**Young's modulus, elastic constant C12, minimum optical phonon frequency and Debye temperature computed for crystals that contain potassium**

We calculated the Young's modulus, elastic constant C12, minimum optical phonon frequency and Debye temperature of 11 crystals that contain potassium with SevenNet-0+D3(BJ), using SevenNet 0.13.0. The results are listed below.

<table>
<tr><th>crystal</th><th>Young's modulus (GPa)</th><th>C12 (GPa)</th><th>min. optical phonon at Γ (cm⁻¹)</th><th>elastic Debye temperature (K)</th></tr>
<tr><td>KLaSn2O6 (P4/mmm)</td><td>192.07</td><td>72</td><td>34.16</td><td>482.2</td></tr>
<tr><td>RbKMnF4 (I4mm)</td><td>48.56</td><td>19</td><td>76.56</td><td>298.1</td></tr>
<tr><td>KNa4AgSb2 (R-3m)</td><td>14.60</td><td>21</td><td>36.41</td><td>133.9</td></tr>
<tr><td>RbKS (P4/nmm)</td><td>25.38</td><td>12</td><td>51.08</td><td>200.8</td></tr>
<tr><td>KNa4LiSb2 (R-3m)</td><td>22.58</td><td>18</td><td>47.43</td><td>191.8</td></tr>
<tr><td>K2PdF6 (Fm-3m)</td><td>27.21</td><td>21</td><td>24.15</td><td>228.3</td></tr>
<tr><td>K2BaMgP2O8 (P-3m1)</td><td>113.71</td><td>65</td><td>60.79</td><td>478.2</td></tr>
<tr><td>K3NaTe2O8 (P-3m1)</td><td>33.74</td><td>22</td><td>−40.01</td><td>243.9</td></tr>
<tr><td>KLaZr2O6 (P4/mmm)</td><td>203.50</td><td>76</td><td>−76.92</td><td>527.8</td></tr>
<tr><td>KLiBi2O6 (R3)</td><td>118.95</td><td>53</td><td>124.77</td><td>364.7</td></tr>
<tr><td>KNa4AuSb2 (R-3m)</td><td>16.14</td><td>22</td><td>29.03</td><td>129.7</td></tr>
</table>

Of all entries, KLaZr2O6 has the highest Young's modulus (203.50 GPa) and KNa4AgSb2 the lowest Young's modulus (14.60 GPa). The Young's modulus and the Debye temperature tend to rise together: a higher Young's modulus usually comes with a higher Debye temperature. The tendency does not hold for KLiBi2O6 and K2BaMgP2O8. Although KLiBi2O6 has a higher Young's modulus (118.95 GPa against 113.71 GPa), its Debye temperature of 364.7 K is lower than the 478.2 K of K2BaMgP2O8. The 5 crystals that contain oxygen have a mean Young's modulus of 132.39 GPa, the others a mean of 25.75 GPa. The table lists imaginary phonon frequencies as negative numbers. Where one appears, the structure is not stable in this form.